# Computed change in volume per atom and distance to the site's neighbours of point defects in crystals that contain platinum

Here 10 point defects in crystals that contain platinum are listed with change in volume per atom and distance to the site's neighbours. These values were calculated in the unnamed plane-wave code with HISS.

```
crystal  crystal structure                      defect  change in volume (%)  mean distance to neighbours (Å)
In2Pt         antifluorite  Cd-doped, cell of 24 atoms                   0.0                            2.800
AlCuPt2             P4/mmm  Zn-doped, cell of 32 atoms                   0.1                            2.708
Pt2Si                P-62m                    5.56% Ge                   0.4                            2.543
Pt2Ge                P-62m  Au-doped, cell of 27 atoms                   0.6                            2.852
SrPt2Si             P6_222  La-doped, cell of 36 atoms                  -0.1                            3.506
VPt3                I4/mmm                    6.67% Au                   0.9                            2.796
InPt7                Fm-3m  Ga-doped, cell of 64 atoms                  -0.5                            2.754
PdPt2               I4/mmm  Ga-doped, cell of 27 atoms                  -0.3                            2.728
Pt2Sn3            P6_3/mmc                    4.17% Ga                  -0.8                            2.972
TiPt3           Cu3Au type  Mo-doped, cell of 32 atoms                   0.4                            2.783
```

- The distance to the site's neighbours is largest for La-doped SrPt2Si (3.506 Å). It is smallest for Pt2Si with 5.56% Ge (2.543 Å).
- No clear link between the distance to the site's neighbours and the change in volume per atom appears in these data.
- For Cd-doped In2Pt the distance to the site's neighbours is 2.800 Å, close to the 2.796 Å of VPt3 with 6.67% Au. The change in volume per atom of Cd-doped In2Pt, 0.0 %, differs clearly from the 0.9 % of VPt3 with 6.67% Au.